Crystals of space group P6_3/mcm: maximum zone-centre phonon frequency without LO shift, volume per atom, minimum optical phonon frequency and lattice parameter c

We compute the maximum zone-centre phonon frequency without LO shift, volume per atom, minimum optical phonon frequency and lattice parameter c of 6 crystals of space group P6_3/mcm with PBEsol, using the unnamed plane-wave code, and collect the results in the table.

```
crystal   max. phonon at Γ, no LO shift (cm⁻¹)  volume per atom (Å³)  min. optical phonon at Γ (cm⁻¹)  c (Å)
Ta5C3                                   555.58                  12.3                             -242  5.072
La5Pb3C                                 447.42                  29.7                              -32  6.793
La5Pb3Cl                                211.19                  30.3                               33  6.783
La5Pb3Br                                168.49                  31.0                               35  6.852
Th5Sb3                                  164.98                  29.4                               36  6.346
Th5Sn3                                  157.32                  29.9                               38  6.350
```

Ranked by the maximum zone-centre phonon frequency without LO shift, the crystals stand in precisely the opposite order to their ranking by the minimum optical phonon frequency. Ta5C3 shows the highest maximum zone-centre phonon frequency without LO shift in the table (555.58 cm⁻¹), while Th5Sn3 shows the lowest (157.32 cm⁻¹). The phonon table uses negative numbers for imaginary frequencies. Each of these signals that the structure, as given, is not stable in this form.